**Results for the shear modulus, mean nearest-neighbour distance, formation energy and bulk modulus of crystals that contain cobalt**

The table lists the shear modulus, mean nearest-neighbour distance, formation energy and bulk modulus of 9 crystals that contain cobalt, calculated with PET-OMat-S in UPET.

```
crystal	structure	shear modulus (GPa)	mean nearest-neighbour distance (Å)	formation energy (eV/atom)	bulk modulus (GPa)
Co2Ag3PdSn2	Pm	25.1	2.6822	0.08	99.09
CoIr2Ru2	R3m	177.1	2.6288	0.06	277.22
Zr2InFeCo	Cmmm	53.4	2.5969	-0.28	125.04
CoNiPt	P3m1	97.3	2.5163	0.00	207.93
Co2Mo	P6_3/mmc	108.5	2.4478	0.02	197.92
AlCoAgAs	Pm	31.5	2.4370	-0.05	99.19
CoPd3Si2Ge2	Pm	53.4	2.4132	-0.43	140.76
MgCo6Si3Ge3	P-6m2	89.1	2.3838	-0.35	165.35
Co2Ni2SiGe	Pm	73.9	2.3278	-0.36	191.37
```

The data showed a general tendency for the mean nearest-neighbour distance to be larger where the formation energy was higher. The tendency did not hold for Co2Mo compared with Zr2InFeCo: with a higher formation energy (0.02 eV/atom against -0.28 eV/atom), Co2Mo had a smaller mean nearest-neighbour distance, 2.4478 Å against 2.5969 Å. Averaged over the 3 crystals that contain germanium, the formation energy was -0.38 eV/atom. The remaining crystals averaged -0.03 eV/atom.